Below are the maximum zone-centre phonon frequency without LO shift and volume per atom of 8 crystals that contain boron. The calculations used CHGNet 0.3.0 as implemented in the chgnet package.

| crystal | structure | max. phonon at Γ, no LO shift (cm⁻¹) | volume per atom (Å³) |
|---|---|---|---|
| AlBBi2O6 | P4/mmm | 1017.22 | 10.217 |
| BaB6 | Pm-3m | 948.33 | 11.141 |
| AlBN2 | P3m1 | 964.02 | 8.211 |
| LuB2 | P6/mmm | 458.89 | 11.183 |
| AlBO3 | R-3c | 1113.42 | 8.092 |
| YB2 | P6/mmm | 423.08 | 12.165 |
| FeBO3 | R-3c | 1041.93 | 9.303 |
| TaB2 | P6/mmm | 625.62 | 9.287 |

Compared pair by pair, the crystal whose maximum zone-centre phonon frequency without LO shift is higher usually has the smaller volume per atom. AlBBi2O6 and TaB2 go against this tendency. AlBBi2O6 has the higher maximum zone-centre phonon frequency without LO shift (1017.22 cm⁻¹ against 625.62 cm⁻¹), yet its volume per atom is larger: 10.217 Å³ against 9.287 Å³. The maximum zone-centre phonon frequency without LO shift hardly separates BaB6 (948.33 cm⁻¹) from AlBN2 (964.02 cm⁻¹). Their volumes per atom, 11.141 Å³ and 8.211 Å³, are clearly apart.